Listed below are the mean nearest-neighbour distance, formation energy and density of 13 crystals that contain antimony, as calculated with PET-OMAD-S using UPET. Unlike the other columns, the mean atomic mass is not obtained from the calculations but from the formula of each crystal.

```
crystal     structure  mean atomic mass (u)  mean nearest-neighbour distance (Å)  formation energy (eV/atom)  density (g/cm³)
AuSb4            C2/c                   137                                2.795                       0.065              8.6
TaNbSbPS2          Cm                    82                                2.485                      -0.747              7.3
SbTe4          P4/mcc                   126                                2.929                       0.040              6.8
Ga4BiSb3        P-4m2                   107                                2.660                      -0.075              6.1
B4Sb3As         P-43m                    60                                2.169                       0.301              6.0
In8Sb4As3P       P3m1                   104                                2.661                      -0.105              5.6
AlGa2InSb4      P-42m                    96                                2.679                      -0.099              5.3
CuSbS2            R3m                    62                                2.334                      -0.059              4.9
InGeSbS4        I-4m2                    62                                2.641                      -0.299              4.8
Al2InSb2As         Cm                    81                                2.567                      -0.170              4.7
Al6Sb4AsN        P3m1                    61                                2.423                      -0.081              4.1
Al3Sb2As         P3m1                    67                                2.562                      -0.193              4.1
Mg2Sb          I4/mmm                    57                                2.928                      -0.306              4.1
```

The mean atomic mass of B4Sb3As is 60 u, close to the 61 u of Al6Sb4AsN, whereas the density is 6.0 g/cm³ for B4Sb3As and 4.1 g/cm³ for Al6Sb4AsN. The mean atomic masses and densities in the table are broadly correlated: crystals with a higher mean atomic mass mostly show a higher density. One deviation from the trend is found when Al2InSb2As is compared with B4Sb3As: with a higher mean atomic mass (81 u against 60 u), Al2InSb2As nevertheless has a density that is lower (4.7 g/cm³ against 6.0 g/cm³). The greater mean atomic mass of Al2InSb2As is outweighed by the larger volume per atom, 28.49 Å³ compared with 16.71 Å³ for B4Sb3As, so that Al2InSb2As is the less dense of the two. A mean density of 4.5 g/cm³ is obtained for the 4 crystals that contain aluminium, compared with 6.0 g/cm³ for the rest.

It should be kept in mind that these calculations give no indication of whether all of the crystals can be prepared. Some of them exist only on paper.